### Point defects in crystals that contain nitrogen, calculated change in volume per atom and distance to the site's neighbours

The table below lists change in volume per atom and distance to the site's neighbours for 6 point defects in crystals that contain nitrogen, calculated with vdW-DF3-opt1 in Quantum ESPRESSO 7.5.

| crystal | crystal structure | defect | change in volume (%) | mean distance to neighbours (Å) |
|---|---|---|---|---|
| InN | wurtzite | Ru-doped, cell of 48 atoms | -0.4 | 1.955 |
| CaPdBN | P4/nmm | C-doped, cell of 32 atoms | 0.7 | 1.432 |
| NbN | NiAs type | Se-doped, cell of 36 atoms | 3.8 | 2.410 |
| YN | rock salt | Se-doped, cell of 54 atoms | 2.0 | 2.640 |
| Al4Ga2P3N3 | P3m1 | Sn-doped, cell of 48 atoms | 1.4 | 2.434 |
| Ge3N4 | P6_3/m | 16.7% Ag | 0.4 | 2.066 |

Values of change in volume per atom range from -0.4 % for Ru-doped InN to 3.8 % for Se-doped NbN. The table shows a tendency for distance to the site's neighbours to be larger where change in volume per atom is larger. C-doped CaPdBN and Ru-doped InN run against this tendency. C-doped CaPdBN has the larger change in volume per atom, 0.7 % against -0.4 %, yet its distance to the site's neighbours is smaller: 1.432 Å against 1.955 Å.